# Beryllium-doped crystals: change in volume per atom and gap between filled and empty levels

Here we look at 9 beryllium-doped crystals. Their change in volume per atom and gap between filled and empty levels were calculated with r2SCAN+rVV10 in the unnamed code and are given in the table.

| crystal | crystal structure | defect | change in volume (%) | gap between filled and empty levels (eV) |
|---|---|---|---|---|
| SnS2 | P6_3mc | Be-doped, cell of 24 atoms | 0.45 | 1.382 |
| GeSe | Pnma | Be-doped, cell of 32 atoms | -0.01 | 1.172 |
| SnS | Pnma | Be-doped, cell of 32 atoms | -0.60 | 1.041 |
| B | R-3m | Be-doped, cell of 48 atoms | 0.89 | 0.163 |
| GaSb | zinc blende | Be-doped, cell of 32 atoms | -1.80 | 0.000 |
| InSe | P-6m2 | Be-doped, cell of 32 atoms | -1.17 | 0.000 |
| Si | Cmcm | Be-doped, cell of 36 atoms | -1.49 | 0.000 |
| GaN | wurtzite | Be-doped, cell of 36 atoms | -1.80 | 0.000 |
| SnSe2 | CdI2 type | Be-doped, cell of 27 atoms | -5.84 | 0.000 |

The change in volume per atom and the gap between filled and empty levels mostly rise together here. The tendency does not hold everywhere. Compare Be-doped B and Be-doped GeSe: the change in volume per atom is 0.89 % for Be-doped B and -0.01 % for Be-doped GeSe, while the gap between filled and empty levels is 0.163 eV for Be-doped B and 1.172 eV for Be-doped GeSe, so the gap between filled and empty levels of Be-doped B is smaller. Be-doped B has the largest change in volume per atom here, 0.89 %, while Be-doped SnSe2 has the smallest change in volume per atom, -5.84 %.